### Exercise: minimum optical phonon frequency, lattice parameter a and elastic constant C11 across crystals with the fluorite structure

In this exercise we work with 9 crystals with the fluorite structure, whose minimum optical phonon frequency, lattice parameter a and elastic constant C11 were computed at the SevenNet-l3i5 level in SevenNet.

```
crystal,min. optical phonon at Γ (cm⁻¹),a (Å),C11 (GPa)
CrH2,690.03,4.107,315.91
LuH2,869.32,5.023,105.74
ErH2,813.72,5.130,129.77
ZrO2,212.29,5.149,459.45
CoSi2,286.15,5.367,202.64
NiSi2,262.84,5.435,169.84
NiCu2,169.73,5.484,129.85
LaH2,447.00,5.655,71.64
CoMo2,86.03,5.747,173.06
```

Reading down the column, LuH2 has the highest minimum optical phonon frequency, 869.32 cm⁻¹, and CoMo2 the lowest, 86.03 cm⁻¹. If the rows are compared pairwise, the one with the larger lattice parameter a usually has the lower minimum optical phonon frequency. LaH2 runs against this trend. Its lattice parameter a is larger than that of ZrO2 (5.655 Å against 5.149 Å), yet its minimum optical phonon frequency is higher (447.00 cm⁻¹ against 212.29 cm⁻¹). For ErH2 the lattice parameter a is 5.130 Å, for ZrO2 it is 5.149 Å, nearly equal. Their minimum optical phonon frequency, however, is 813.72 cm⁻¹ and 212.29 cm⁻¹ respectively.